Calculated lattice parameter a, band gap and formation energy of crystals of space group Fmmm that contain sulfur

The table below holds 15 crystals of space group Fmmm that contain sulfur. Its columns give the lattice parameter a, band gap and formation energy. The values come from calculations with PBEsol in VASP 6.6.1.

| crystal | a (Å) | band gap (eV) | formation energy (eV/atom) |
|---|---|---|---|
| W2S3O3 | 7.557 | 0.0 | -1.04 |
| Rb2Cu3S4 | 6.106 | 0.0 | -0.49 |
| SnPb3TeSe2S | 8.610 | 0.0 | -0.46 |
| In2TeS | 6.883 | 0.0 | -0.31 |
| Pd3PtS4 | 6.935 | 0.0 | -0.42 |
| Hg2TeS | 7.318 | 0.0 | 0.12 |
| Cs2PtSn2S4 | 5.954 | 0.0 | -0.59 |
| GaTlSeS | 6.289 | 0.3 | -0.57 |
| Rb2Ni3S4 | 5.807 | 0.7 | -0.77 |
| Rb2Co3S4 | 5.634 | 0.8 | -0.73 |
| Cs2Pd2PtS4 | 6.237 | 1.3 | -0.80 |
| Cs2Pd3S4 | 6.265 | 1.3 | -0.81 |
| Rb2Pt3S4 | 6.381 | 1.3 | -0.74 |
| Cs2Pt3S4 | 6.417 | 1.5 | -0.78 |
| Mg2SeS | 7.513 | 2.0 | -1.37 |

Of all crystals in the table, Hg2TeS has the highest formation energy, at 0.12 eV/atom. The lowest formation energy belongs to Mg2SeS, at -1.37 eV/atom. The formation energy and the band gap tend to move in opposite directions. A higher formation energy mostly comes with a smaller band gap. Rb2Co3S4 and W2S3O3 do not fit the tendency. Rb2Co3S4 has a higher formation energy (-0.73 eV/atom, against -1.04 eV/atom for W2S3O3). Its band gap is larger all the same (0.8 eV, against 0.0 eV). Among the crystals that contain tellurium, 3 in all, the mean formation energy is -0.22 eV/atom. Among the remaining ones it is -0.76 eV/atom. PBEsol tends to give band gaps below the measured values.